Calculations with PBE in VASP gave the density of states near the Fermi level, work function and maximum atomic spin moment of 10 films with (001) faces, which are collected in this table.

```
crystal           crystal structure                     film  DOS within 0.2 eV of the Fermi level (states/eV per atom)  work function (eV)  max. spin moment of an atom (μB)
Fe(001)                           –   7 Å, Fe at the surface                                                      1.080               3.847                             2.943
Fe2NiO3(001)                 I4/mmm                   19.5 Å                                                      0.696               4.022                             3.668
CrCoSi2(001)                   P2_1                    4.6 Å                                                      0.703               4.051                             2.720
SrMnPbO4(001)                     –  12 Å, Pb at the surface                                                      0.122               4.106                             2.668
HfFe2Ni2As2(001)                  –   8 Å, Fe at the surface                                                      1.025               4.296                             2.606
SrRuO3(001)                    Pnma                   11.2 Å                                                      0.412               4.332                             1.453
HfCo2Ni2As2(001)                  –   8 Å, Co at the surface                                                      1.040               4.573                             1.331
FeCo(001)                      Imma                    8.1 Å                                                      0.831               4.822                             2.878
CoNiPt(001)                       –  13 Å, Pt at the surface                                                      1.258               5.011                             1.914
Co2Ir(001)                     C2/c                   10.4 Å                                                      1.321               5.138                             1.770
```

Of the crystals in the table, Co2Ir(001) had the largest work function, at 5.138 eV, and Fe(001) the smallest, at 3.847 eV. In most cases, a larger work function went with a smaller maximum atomic spin moment. FeCo(001) and HfFe2Ni2As2(001) went against this. With a work function of 4.822 eV, FeCo(001) exceeded HfFe2Ni2As2(001), at 4.296 eV, yet the maximum atomic spin moment of FeCo(001) was 2.878 μB and thus larger than the 2.606 μB of HfFe2Ni2As2(001). Averaged over the 5 crystals that contain cobalt, the work function was 4.719 eV. For the rest it was 4.121 eV. The work function of HfFe2Ni2As2(001), 4.296 eV, was close to that of SrRuO3(001), 4.332 eV. Their maximum atomic spin moments differed clearly, however: 2.606 μB against 1.453 μB.